Volume per atom and density of crystals that contain zirconium

Calculated values of volume per atom and density are reported here for 14 crystals that contain zirconium. They were obtained with the chgnet package at the CHGNet 0.3.0 level. The mean atomic mass is fixed by the chemical formula and is therefore not a result of the calculations.

```json
[
  {"crystal": "ZrWC", "structure": "P3m1", "mean atomic mass (u)": 95.7, "volume per atom (Å³)": 14.44, "density (g/cm³)": 11.001},
  {"crystal": "ZrHfSi2", "structure": "P2_1/m", "mean atomic mass (u)": 81.5, "volume per atom (Å³)": 17.44, "density (g/cm³)": 7.756},
  {"crystal": "Zr2Ni", "structure": "I4/mcm", "mean atomic mass (u)": 80.4, "volume per atom (Å³)": 18.64, "density (g/cm³)": 7.161},
  {"crystal": "Ba2ZrHfO6", "structure": "Fm-3m", "mean atomic mass (u)": 64.0, "volume per atom (Å³)": 15.14, "density (g/cm³)": 7.022},
  {"crystal": "ZrTiNbN3", "structure": "Imm2", "mean atomic mass (u)": 45.7, "volume per atom (Å³)": 10.94, "density (g/cm³)": 6.933},
  {"crystal": "Zr2Ga", "structure": "I4/mcm", "mean atomic mass (u)": 84.1, "volume per atom (Å³)": 20.65, "density (g/cm³)": 6.759},
  {"crystal": "Zr2HfTiO8", "structure": "Amm2", "mean atomic mass (u)": 44.7, "volume per atom (Å³)": 11.28, "density (g/cm³)": 6.583},
  {"crystal": "ZrVN2", "structure": "P4/mmm", "mean atomic mass (u)": 42.5, "volume per atom (Å³)": 10.76, "density (g/cm³)": 6.565},
  {"crystal": "ZrCr3N4", "structure": "Cmmm", "mean atomic mass (u)": 37.9, "volume per atom (Å³)": 9.68, "density (g/cm³)": 6.500},
  {"crystal": "ZrHfGe2O8", "structure": "C222", "mean atomic mass (u)": 45.2, "volume per atom (Å³)": 12.78, "density (g/cm³)": 5.878},
  {"crystal": "ZrHfTi2Se8", "structure": "Pmm2", "mean atomic mass (u)": 83.1, "volume per atom (Å³)": 24.70, "density (g/cm³)": 5.588},
  {"crystal": "ZrH2", "structure": "fluorite", "mean atomic mass (u)": 31.1, "volume per atom (Å³)": 9.34, "density (g/cm³)": 5.525},
  {"crystal": "KLaZr2O6", "structure": "P4/mmm", "mean atomic mass (u)": 45.6, "volume per atom (Å³)": 14.57, "density (g/cm³)": 5.202},
  {"crystal": "ZrTiO4", "structure": "I-4m2", "mean atomic mass (u)": 33.8, "volume per atom (Å³)": 13.28, "density (g/cm³)": 4.231}
]
```

As a rule, though not in every case, the volume per atom is larger for crystals whose mean atomic mass is higher. A comparison of ZrWC and Zr2Ni runs against this tendency. ZrWC has the higher mean atomic mass of the two (95.7 u against 80.4 u), while its volume per atom (14.44 Å³) is smaller than that of Zr2Ni (18.64 Å³). A comparison of ZrTiNbN3 with ZrTiO4 gives a further counter-example. Despite its higher mean atomic mass (45.7 u, against 33.8 u for ZrTiO4), ZrTiNbN3 shows a volume per atom of 10.94 Å³, which is smaller than the value of 13.28 Å³ obtained for ZrTiO4.